## Crystals that contain arsenic: calculated volume per atom and density

Calculations with PBE+D3(BJ) in CP2K yielded the volume per atom and density of 14 crystals that contain arsenic, which are listed below. The mean atomic mass was obtained from the formula and not from the calculations.

```
crystal        structure  volume per atom (Å³)  density (g/cm³)  mean atomic mass (u)
AlB3As4             Imm2                 19.26             3.87                    45
Al3InAs3P             Pm                 23.44             4.00                    56
Al3Ga2SbAs4          R3m                 24.16             4.41                    64
BaGeAs2             P3m1                 33.51             4.46                    90
AlGa2As3           I-4m2                 23.01             4.70                    65
In4AsP3              R3m                 26.54             4.90                    78
BAs          zinc blende                 13.63             5.22                    43
ZnGeAs2            I-42d                 22.79             5.24                    72
In4SbAs2P           Pmm2                 29.57             5.35                    95
GaInAs2               Pm                 25.93             5.35                    84
InAs            wurtzite                 28.81             5.47                    95
Ga3As2N            I-4m2                 18.77             5.50                    62
In4Sb3As           P-4m2                 33.74             5.53                   112
Bi4AsBrO4           C2/m                 19.52             8.97                   105
```

Among the crystals considered, Bi4AsBrO4 has the highest density (8.97 g/cm³) and AlB3As4 the lowest (3.87 g/cm³). In general, a higher mean atomic mass is accompanied by a higher density. One departure from the trend involves BaGeAs2 and Ga3As2N: BaGeAs2 has the higher mean atomic mass of the two (90 u versus 62 u) but the lower density (4.46 g/cm³ versus 5.50 g/cm³). Density equals the mean atomic mass divided by the volume per atom. For BaGeAs2, the heavier atoms are outweighed by a volume per atom of 33.51 Å³, compared with 18.77 Å³ for Ga3As2N, and BaGeAs2 is therefore the less dense crystal. A further exception is found for Al3Ga2SbAs4 and BAs. Although Al3Ga2SbAs4 has the higher mean atomic mass (64 u against 43 u), its density is lower than that of BAs (4.41 g/cm³ against 5.22 g/cm³). Each atom of Al3Ga2SbAs4 occupies more volume than in BAs (24.16 Å³ against 13.63 Å³). This is the whole reason why Al3Ga2SbAs4 is the less dense of the two despite its heavier atoms, since density is the mean atomic mass divided by the volume per atom. Separating the 4 crystals that contain aluminium from the others gives mean values of the density of 4.25 g/cm³ and 5.60 g/cm³, respectively.